## Notes on lattice parameter c, band gap and effective hole mass in crystals of space group R-3m that contain sulfur

Calculated lattice parameter c, band gap and effective hole mass for 9 crystals of space group R-3m that contain sulfur (HSE06, VASP 6.6.1). The mean atomic mass is not a calculated result but follows from the formula.

\begin{tabular}{lrrrr}
\hline
crystal & c (Å) & mean atomic mass (u) & band gap (eV) & hole mass (mₑ) \\
\hline
ScInS2 & 22.377 & 55.97 & 0.83 & 0.29 \\
ScAuS2 & 21.838 & 76.51 & 2.22 & 0.42 \\
GaAuS2 & 21.454 & 82.70 & 1.57 & 0.53 \\
MgHgS2 & 21.452 & 72.25 & 2.61 & 0.94 \\
AlAuS2 & 21.385 & 72.02 & 2.51 & 0.58 \\
YCuS2 & 21.204 & 54.14 & 3.06 & 0.56 \\
ScCuS2 & 21.031 & 43.16 & 2.40 & 0.47 \\
GaCuS2 & 20.649 & 49.35 & 1.62 & 0.57 \\
AlCuS2 & 20.561 & 38.66 & 2.55 & 0.64 \\
\hline
\end{tabular}

ScInS2 has the largest lattice parameter c, at 22.377 Å. AlCuS2 has the smallest, at 20.561 Å. On the whole, crystals with a larger lattice parameter c also have a higher mean atomic mass, though not without exception. ScInS2 goes against this: its lattice parameter c is larger than that of GaAuS2 (22.377 Å against 21.454 Å), yet its mean atomic mass of 55.97 u is lower than the 82.70 u of GaAuS2. Averaged over the 4 crystals that contain copper, the lattice parameter c is 20.861 Å. The remaining crystals average 21.701 Å.